Crystals of space group R-3m that contain nitrogen: density and mean nearest-neighbour distance

The data set covers 11 crystals of space group R-3m that contain nitrogen. Their density and mean nearest-neighbour distance are computed values, from vdW-DF-cx calculations run in SIESTA 5.4.2. Mean atomic masses are included for reference and are derived from the formulae, not from the calculations.

| crystal | density (g/cm³) | mean atomic mass (u) | mean nearest-neighbour distance (Å) |
|---|---|---|---|
| Hf3TaN4 | 14.153 | 97 | 2.2410 |
| HfTa2Nb2N5 | 12.197 | 80 | 2.2016 |
| Hf3TiN4 | 11.977 | 80 | 2.2207 |
| ZrTa2Nb2N5 | 10.792 | 71 | 2.2034 |
| TiTa2Nb2N5 | 10.584 | 67 | 2.1747 |
| Zr2HfAl2N5 | 7.599 | 48 | 2.1447 |
| Y3GaN4 | 6.137 | 49 | 2.3514 |
| ScGaN2 | 5.637 | 36 | 2.1812 |
| ScAlN2 | 4.197 | 25 | 2.1222 |
| Sr2HN | 4.065 | 48 | 2.6340 |
| Ca2N | 2.264 | 31 | 2.4103 |

No consistent link between mean nearest-neighbour distance and mean atomic mass is apparent in these data. Although their mean nearest-neighbour distance is almost identical, 2.2016 Å for HfTa2Nb2N5 and 2.1812 Å for ScGaN2, the two differ markedly in mean atomic mass: 80 u against 36 u.